Point defects in crystals that contain tantalum: outward shift of the neighbours and defect formation energy

We ran SevenNet-l3i5 in SevenNet on 8 point defects in crystals that contain tantalum. What came out is the outward shift of the neighbours and defect formation energy you see in the table.

| crystal | crystal structure | defect | mean outward shift of neighbours (Å) | defect formation energy (eV) |
|---|---|---|---|---|
| Y2TaNbO8 | C2 | Y vacancy (site 2 of 2), cell of 23 atoms | 0.2 | 14.1 |
| TaNbO5 | Pm | O vacancy (site 4 of 5), cell of 27 atoms | 0.2 | 5.4 |
| TaNbN2 | Imm2 | Ta vacancy, cell of 31 atoms | 0.1 | 3.5 |
| TaWSe4 | – | W vacancy, sheet, cell of 35 atoms | 0.0 | 2.2 |
| LaTaO4 | C2/c | O vacancy (4-fold site), cell of 23 atoms | 0.0 | 6.5 |
| TaW3Si7Ge | Cm | W vacancy (site 1 of 3), cell of 35 atoms | 0.0 | 3.1 |
| TaNb3AsP3 | Pmm2 | Nb vacancy (next to 6 P), cell of 31 atoms | 0.0 | 3.0 |
| Ta4Ru3W | I4/mmm | Ta vacancy, cell of 31 atoms | -0.1 | 1.7 |

Now compare the outward shift of the neighbours with the defect formation energy. A larger outward shift of the neighbours mostly comes with a higher defect formation energy. Here's an exception. The outward shift of the neighbours of the Ta vacancy in TaNbN2, 0.1 Å, is larger than the 0.0 Å of the O vacancy in LaTaO4. Even so, the defect formation energy of the Ta vacancy in TaNbN2 is lower: 3.5 eV, where the O vacancy in LaTaO4 has 6.5 eV. There are 3 crystals here that contain oxygen. On average their defect formation energy is 8.7 eV, against 2.7 eV for the remaining ones. Which crystal has the highest defect formation energy? That's the Y vacancy in Y2TaNbO8, at 14.1 eV. The lowest belongs to the Ta vacancy in Ta4Ru3W, at 1.7 eV. All defects here carry no charge. The energies assume atoms are exchanged with the pure elements.